The table below lists density and formation energy for 9 crystals that contain selenium, calculated with PET-OMat-S in UPET 0.3.1.

```
crystal             density (g/cm³)  formation energy (eV/atom)
Mg4Se3S (Pm-3m)                3.77                     −1.2673
ScAgSeS (Cc)                   4.17                     −1.0551
MgSc4MnSe8 (F-43m)             4.22                     −1.4576
Mn2TeSe (P3m1)                 4.54                     −0.2136
Zn2SeS (P6_3mc)                4.59                     −0.7524
AlAgSe2 (P-4m2)                4.81                     −0.5931
Zn2TeSe (P3m1)                 5.26                     −0.5651
BeSnSe2 (R-3m)                 5.72                     −0.2720
MnCuSe2 (R-3m)                 6.33                     −0.2478
```

Values of formation energy range from −1.4576 eV/atom for MgSc4MnSe8 to −0.2136 eV/atom for Mn2TeSe. Density generally follows formation energy: crystals whose formation energy is higher mostly have a higher density. Mn2TeSe and Zn2TeSe run against this tendency. Mn2TeSe has the higher formation energy, −0.2136 eV/atom against −0.5651 eV/atom, yet its density is lower: 4.54 g/cm³ against 5.26 g/cm³. Of the crystals, 3 contain sulfur. Their formation energy averages −1.0249 eV/atom, against −0.5582 eV/atom for the remainder.